## Interlayer binding energy, mean nearest-neighbour distance and layer spacing of sheets that contain tellurium

UPET 0.3.1 calculations at the PET-OMat-S+D3(BJ) level gave the interlayer binding energy, mean nearest-neighbour distance and layer spacing of 10 sheets that contain tellurium shown in the table.

```
crystal                             form  binding energy of the two layers (J/m²)  mean nearest-neighbour distance (Å)  layer spacing (Å)
BiSbTeSe2           parallel, Se over Te                                     0.36                                 2.90               9.66
WTeS                 parallel, S over Te                                     0.41                                 2.52               7.04
Sb2Te2Se            parallel, Se over Sb                                     0.36                                 2.95              10.03
MnBi2Te4            parallel, Te over Te                                     0.21                                 2.97              14.55
Al2TeSe    turned 180°, Se over a hollow                                     0.28                                 2.55               8.24
ZnSnTe2             parallel, Te over Zn                                     0.37                                 2.71               8.18
BiAsTeSe2        turned 180°, Te over Se                                     0.21                                 2.83              10.50
MoTeS                parallel, Te over S                                     0.39                                 2.51               7.01
WTeSe            turned 180°, Te over Se                                     0.39                                 2.61               7.22
InTe                parallel, Te over Te                                     0.17                                 2.82               9.54
```

Of all crystals in the table, MnBi2Te4 has the largest mean nearest-neighbour distance, at 2.97 Å. MoTeS has the smallest, at 2.51 Å. For most crystals in the table, a larger mean nearest-neighbour distance corresponds to a larger layer spacing. BiSbTeSe2 has a larger mean nearest-neighbour distance than BiAsTeSe2 (2.90 Å against 2.83 Å), but its layer spacing is smaller (9.66 Å against 10.50 Å).